The table below lists the maximum zone-centre phonon frequency without LO shift, minimum optical phonon frequency and density of 10 crystals that contain tin, all calculated with LDA in CP2K.

| crystal | max. phonon at Γ, no LO shift (cm⁻¹) | min. optical phonon at Γ (cm⁻¹) | density (g/cm³) |
|---|---|---|---|
| SiSnS4 (P-4m2) | 592 | 47 | 3.504 |
| Si2Sn (I-4m2) | 448 | 68 | 4.102 |
| TiSn3S8 (R-3m) | 342 | -69 | 4.272 |
| Si5Sn3 (Amm2) | 443 | 28 | 4.286 |
| SiSn (P6_3mc) | 360 | 37 | 4.715 |
| GeSn (wurtzite) | 240 | 41 | 5.837 |
| TiSnSe4 (P-3m1) | 277 | 26 | 5.927 |
| Sn2TeS (P4/mmm) | 106 | -104 | 6.089 |
| GeSnO3 (Amm2) | 707 | -218 | 6.198 |
| SnSb (P6/mmm) | 131 | 26 | 7.423 |

No crystal here exceeds SnSb in density, which reaches 7.423 g/cm³, and none falls below SiSnS4, at 3.504 g/cm³. Crystals with a higher density tend to have a lower minimum optical phonon frequency. Compare GeSn and TiSn3S8: the density is higher for GeSn (5.837 g/cm³, against 4.272 g/cm³), while the minimum optical phonon frequency is higher (41 cm⁻¹, against -69 cm⁻¹). If we separate the 4 crystals that contain silicon from the rest, the mean density comes to 4.152 g/cm³ for that group and 5.958 g/cm³ for the others.

If any phonon frequency in the table is negative, the structure has an imaginary mode. That is enough to say that the crystal is not stable in this form.